# Debye temperature, Poisson's ratio and Young's modulus of crystals of space group I4/mmm

This table collects calculated Debye temperature, Poisson's ratio and Young's modulus for 14 crystals of space group I4/mmm, obtained with MACE-MPA-0 in MACE 0.3.16.

| crystal | elastic Debye temperature (K) | Poisson's ratio | Young's modulus (GPa) |
|---|---|---|---|
| Co2Ni3Si10 | 513.0 | 0.3472 | 170 |
| Ba4Zr2HfTiO12 | 504.6 | 0.2558 | 228 |
| MnFePt6 | 311.6 | 0.3298 | 249 |
| CsRb5Br2O2 | 177.4 | 0.2591 | 28 |
| Ce2CuO4 | 389.7 | 0.3255 | 147 |
| Ba3Ga2O6 | 351.1 | 0.3034 | 112 |
| NbAl5Ni2 | 582.8 | 0.2428 | 231 |
| ThCr2Ge2 | 227.1 | 0.3797 | 76 |
| Cs2Cd2I5Br | 128.3 | 0.3131 | 22 |
| Na2Li4MnCl8 | 294.9 | 0.2735 | 34 |
| Na2Sn5Bi | 156.5 | 0.3513 | 35 |
| Sc2Zn4FeGe2 | 339.5 | 0.3053 | 107 |
| Rh8Mo | 477.0 | 0.2774 | 369 |
| CrN | 400.8 | 0.3800 | 105 |

Rh8Mo has the highest Young's modulus in the set, 369 GPa, while Cs2Cd2I5Br has the lowest Young's modulus, 22 GPa. The Debye temperature and the Young's modulus tend to rise together across the table. CrN has a higher Debye temperature than MnFePt6, 400.8 K against 311.6 K. Its Young's modulus is nevertheless lower, 105 GPa against 249 GPa. Co2Ni3Si10 and Rh8Mo also depart from the tendency. Although Co2Ni3Si10 has the higher Debye temperature of the two (513.0 K against 477.0 K), its Young's modulus of 170 GPa is lower than the 369 GPa found for Rh8Mo.